For 9 crystals that contain oxygen, the electronic permittivity and mean nearest-neighbour distance were calculated with PBEsol using Quantum ESPRESSO and are given below.

| crystal | structure | electronic relative permittivity | mean nearest-neighbour distance (Å) |
|---|---|---|---|
| AlCoO3 | R-3 | 7.422 | 1.86 |
| YBi2ClO4 | P4/mmm | 5.780 | 2.38 |
| LiInO2 | I4_1/amd | 4.402 | 2.17 |
| SiGeO4 | P2_12_12 | 3.990 | 1.81 |
| CsO | Immm | 3.280 | 2.19 |
| TiSi2O6 | C222 | 2.768 | 1.64 |
| GeO2 | P6_322 | 2.657 | 1.74 |
| GeO2 | Fd-3m | 2.394 | 1.72 |
| KNO2 | Cm | 2.108 | 1.64 |

In most cases, the electronic permittivity is higher where the mean nearest-neighbour distance is larger. CsO departs from this trend: its mean nearest-neighbour distance of 2.19 Å exceeds the 1.86 Å of AlCoO3, yet its electronic permittivity of 3.280 is lower than the 7.422 of AlCoO3.